For 9 point defects in crystals that contain cadmium, the outward shift of the neighbours and maximum shift of a host atom were calculated with PBEsol using GPAW, and the results are given below.

| crystal | crystal structure | defect | mean outward shift of neighbours (Å) | max. shift of a host atom (Å) |
|---|---|---|---|---|
| ZnAl4CdO8 | Cm | O vacancy (site 2 of 8), cell of 27 atoms | 0.257 | 0.5 |
| CdPbTeSe | R3m | Te-on-Se antisite, cell of 28 atoms | 0.099 | 0.1 |
| CdHgTeS | R3m | S vacancy, cell of 27 atoms | 0.068 | 1.0 |
| Cd2SeS | R-3m | Se-on-S antisite, cell of 28 atoms | 0.063 | 0.1 |
| CdZnS2 | P3m1 | Zn vacancy (site 2 of 2), cell of 31 atoms | 0.015 | 0.1 |
| CdCl2 | – | Cl vacancy, sheet, cell of 35 atoms | -0.076 | 0.2 |
| ZnCdSeS | R3m | Zn vacancy, cell of 27 atoms | -0.095 | 0.2 |
| CdHg2S3 | P3m1 | Hg vacancy (site 1 of 2), cell of 23 atoms | -0.153 | 0.2 |
| Cd3Te2Se | I-4m2 | Cd vacancy (next to 4 Te), cell of 29 atoms | -0.340 | 0.3 |

The outward shift of the neighbours of the O vacancy in ZnAl4CdO8, 0.257 Å, is the largest value in the table, and that of the Cd vacancy in Cd3Te2Se, -0.340 Å, is the smallest. For these crystals, knowing the outward shift of the neighbours says little about the maximum shift of a host atom.